**Calculated density of states near the Fermi level and work function of films that contain gold**

We calculate the density of states near the Fermi level and work function of 7 films that contain gold with vdW-DF-C09, using SIESTA 5.4.2, and collect the results in the table below. A relaxation with PBEsol precedes these calculations and fixes the structures.

| crystal | crystal structure | film | DOS within 0.2 eV of the Fermi level (states/eV per atom) | work function (eV) |
|---|---|---|---|---|
| Li2Au3Pd3(111) | – | 9 Å, Pd at the surface | 0.345 | 4.6 |
| Li2Al3Au3(111) | – | 9 Å, Al at the surface | 0.366 | 4.0 |
| In3Au2Sn(10-11) | R-3m | 12.0 Å | 0.384 | 4.1 |
| CuAu5Sn6(10-10) | P-3m1 | 3.7 Å | 0.567 | 4.3 |
| GaCoAgAu(110) | P4mm | 4.1 Å | 0.964 | 4.6 |
| NiAu(001) | C2/m | 17.1 Å | 1.277 | 5.1 |
| Ni3AuPd2(100) | – | 13 Å, Au at the surface | 1.468 | 5.2 |

The density of states near the Fermi level is highest for Ni3AuPd2(100), at 1.468 states/eV per atom, and lowest for Li2Au3Pd3(111), at 0.345 states/eV per atom. Crystals with a larger work function mostly have a higher density of states near the Fermi level as well. A case that does not fit is the comparison of Li2Au3Pd3(111) (work function 4.6 eV, density of states near the Fermi level 0.345 states/eV per atom) with In3Au2Sn(10-11) (work function 4.1 eV, density of states near the Fermi level 0.384 states/eV per atom), where the larger work function is accompanied by a lower density of states near the Fermi level.